**Properties of crystals that contain calcium: band gaps**

This table contains band gaps of 8 crystals that contain calcium, computed at the r2SCAN+D4 level with VASP. All structures had previously been relaxed using PBEsol. No calculation is involved in the mean atomic mass, which is fixed by the formula.

```
crystal     structure  band gap (eV)  mean atomic mass (u)
Ca2IN            R-3m          2.679                 55.27
SrCaBrN          P2/m          2.335                 55.40
CaZnCd2O4        Amm2          0.951                 49.28
CaIn2P2      P6_3/mmc          0.908                 66.33
Ca3Sb2          P-3m1          0.626                 72.75
CaN2           I4/mmm          0.000                 22.70
CaSb2            Cmcm          0.000                 94.53
CaLi4MgSi2        R3m          0.000                 18.54
```

The 3 crystals that contain nitrogen have a mean band gap of 1.671 eV, against 0.497 eV for the remaining crystals. Across the table, the band gap shows no clear dependence on the mean atomic mass.